Mean nearest-neighbour distance and minimum direct gap of crystals of three elements

The workflow computed mean nearest-neighbour distance and minimum direct gap for 8 crystals of three elements. It used PBE+D3(BJ) as the method and SIESTA 5.4.2 as the program. The results are collected in the following table.

```
crystal	structure	mean nearest-neighbour distance (Å)	minimum direct gap (eV)
Mg3Ag2Te4	P-43m	2.81	1.068
ZnCdTe2	R3m	2.71	0.837
In8As3P5	Pm	2.58	0.250
AlIn7P8	P-42m	2.51	0.976
AlInP2	F-43m	2.43	1.257
Mg3ZnO4	Cmmm	2.11	3.384
AlGa2N3	R3	1.92	2.550
ZnSiN2	Pna2_1	1.82	3.943
```

The data show an inverse tendency. A larger mean nearest-neighbour distance generally comes with a smaller minimum direct gap. Mg3Ag2Te4 and In8As3P5 are an example of an exception. Although the mean nearest-neighbour distance of Mg3Ag2Te4 is larger, at 2.81 Å against 2.58 Å, its minimum direct gap is larger, at 1.068 eV against 0.250 eV.